## Table of minimum direct gaps for crystals that contain silicon

For 8 crystals that contain silicon I computed the minimum direct gaps with PBE0. The calculations were carried out in the unnamed plane-wave code, and the table summarizes the results. The crystal structures were relaxed beforehand with PBEsol. The mean atomic mass is given for reference and comes from the chemical formula, not from any calculation.

| crystal | structure | mean atomic mass (u) | minimum direct gap (eV) |
|---|---|---|---|
| TiSiSn2O8 | P3m1 | 36.78 | 5.6 |
| HfSi2O6 | C222 | 36.74 | 7.7 |
| Si2SnC3 | Imm2 | 35.15 | 2.7 |
| SnSiO4 | P2_1 | 35.13 | 5.5 |
| Si2SnO6 | C222 | 30.10 | 5.9 |
| Si4SnC5 | I-4m2 | 29.11 | 2.8 |
| Ca2SiO4 | P2_1/c | 24.61 | 7.3 |
| TiSi2O6 | C222 | 22.23 | 6.9 |

In this set, the minimum direct gap is largest for HfSi2O6 and smallest for Si2SnC3, at 7.7 eV and 2.7 eV respectively. Across this set, the mean atomic mass does not follow the minimum direct gap in any clear way.